## Data brief: change in volume per atom and distance to the site's neighbours of point defects in crystals that contain arsenic

The table lists the change in volume per atom and distance to the site's neighbours of 7 point defects in crystals that contain arsenic, calculated with PBEsol in VASP 6.6.1.

```
crystal	crystal structure	defect	change in volume (%)	mean distance to neighbours (Å)
GaAlAs2	R3m	25% Sn	4.36	2.7125
Al2InAs3	P3m1	Pb-doped, −1% biaxial strain in the (0001) plane, cell of 24 atoms	2.07	2.7373
Al2InAsP2	P3m1	Se-doped, cell of 24 atoms	0.94	2.6320
TaNbAsP	Imm2	20% Si	0.63	2.5751
AlInAsP	Pmm2	Ga-doped, cell of 24 atoms	-0.05	2.4046
AlIn2SbAs2	P3m1	Si-doped, −1.6% biaxial strain in the (0001) plane, cell of 24 atoms	-0.68	2.5509
Ga5SbAs4	R3m	Zn-doped, cell of 30 atoms	-0.91	2.4410
```

The change in volume per atom and the distance to the site's neighbours broadly move together: crystals with a larger change in volume per atom generally have a larger distance to the site's neighbours. Compare GaAlAs2 with 25% Sn with Pb-doped Al2InAs3: the change in volume per atom is 4.36 % against 2.07 %, so larger for GaAlAs2 with 25% Sn, while the distance to the site's neighbours of GaAlAs2 with 25% Sn is smaller, 2.7125 Å against 2.7373 Å. The change in volume per atom of GaAlAs2 with 25% Sn is the largest in the table, at 4.36 %, and that of Zn-doped Ga5SbAs4 the smallest, at -0.91 %.